This table holds calculated lattice parameter c, formation energy and volume per atom for 8 crystals of space group Cm that contain phosphorus. The method was PBE, run in ABINIT.

```
crystal,c (Å),formation energy (eV/atom),volume per atom (Å³)
GaB5P6,5.4996,-0.279,13.092
InP2N3,4.8391,-0.175,14.888
Al4AsP3,6.8090,-0.594,21.497
Ga4AsP3,6.7972,-0.396,21.558
Al4SbAsP2,7.0324,-0.443,23.576
Ga4SbAsP2,7.0399,-0.303,23.734
In4AsP3,7.3656,-0.234,27.213
In4SbAsP2,7.5865,-0.183,29.550
```

On the whole, a crystal with a larger lattice parameter c also has a larger volume per atom. This is a tendency, not a law. Compare GaB5P6 and InP2N3. GaB5P6 has the larger lattice parameter c, 5.4996 Å against 4.8391 Å. But its volume per atom, 13.092 Å³, is smaller than the 14.888 Å³ of InP2N3. In4SbAsP2 has the largest lattice parameter c in the table, at 7.5865 Å. InP2N3 has the smallest lattice parameter c, at 4.8391 Å. As a rule, PBE gives slightly large volumes. The densities are then slightly too low.